For 7 crystals of space group R-3 that contain oxygen, the table gives the band gap, lattice parameter c and minimum optical phonon frequency obtained from LDA calculations in the unnamed plane-wave code. The column of mean atomic mass needs no calculation, since it follows from the formula.

| crystal | band gap (eV) | mean atomic mass (u) | c (Å) | min. optical phonon at Γ (cm⁻¹) |
|---|---|---|---|---|
| TeSO6 | 1.56 | 32 | 12.16 | 252 |
| TeSeO6 | 1.18 | 38 | 12.59 | 216 |
| WTeO6 | 2.05 | 51 | 13.06 | 181 |
| ScAlO3 | 4.50 | 24 | 13.54 | 241 |
| TiZnO3 | 3.06 | 32 | 13.64 | 144 |
| ScInO3 | 3.39 | 42 | 14.19 | 144 |
| CdTiO3 | 3.06 | 42 | 14.61 | 117 |

The highest minimum optical phonon frequency in the table belongs to TeSO6 (252 cm⁻¹), the lowest to CdTiO3 (117 cm⁻¹). Crystals with a higher minimum optical phonon frequency mostly have a smaller lattice parameter c. Compare ScAlO3 and TeSeO6. Although the minimum optical phonon frequency of ScAlO3 is higher (241 cm⁻¹ against 216 cm⁻¹), its lattice parameter c (13.54 Å) is larger than the 12.59 Å of TeSeO6.

Usually, LDA gives band gaps that are smaller than those measured.